Ionisation energy, electron affinity and minimum direct gap for films with (0001) faces

For 14 films with (0001) faces, unnamed-code calculations at the r2SCAN level give the ionisation energy, electron affinity and minimum direct gap shown below.

```
crystal,crystal structure,film,ionisation energy (eV),electron affinity (eV),minimum direct gap (eV)
LiNbO3(0001),R-3,4.7 Å,6.920,2.368,4.552
SiO2(0001),P3_221,7.3 Å,8.771,4.414,4.406
MgGeO3(0001),R-3,4.6 Å,5.139,1.200,4.083
ScInO3(0001),R-3,14.2 Å,6.353,2.859,3.494
Sc2O3(0001),R-3c,4.8 Å,4.093,1.097,3.465
C(0001),P6_3/mmc,"8.3 Å, H-capped",3.365,0.451,2.914
MgTiO3(0001),R-3,4.7 Å,4.252,1.725,2.871
GaInO3(0001),R-3,9.4 Å,6.442,3.980,2.469
Si3N4(0001),P6_3/m,7.3 Å,5.943,3.549,2.394
SnO2(0001),P3_221,12.5 Å,7.583,5.475,2.127
In2O3(0001),R-3c,4.8 Å,5.667,4.005,1.662
MgNiO3(0001),R-3,13.5 Å,7.618,6.474,1.201
Rb3As(0001),P6_3/mmc,5.4 Å,1.888,1.598,0.508
InMo3Te3(0001),P6_3/m,9.2 Å,4.641,4.445,0.196
```

The ionisation energy is mostly higher where the electron affinity is larger. Compare InMo3Te3(0001) with LiNbO3(0001). With 4.445 eV, InMo3Te3(0001) has the larger electron affinity (against 2.368 eV), yet its ionisation energy of 4.641 eV is lower than the 6.920 eV of LiNbO3(0001).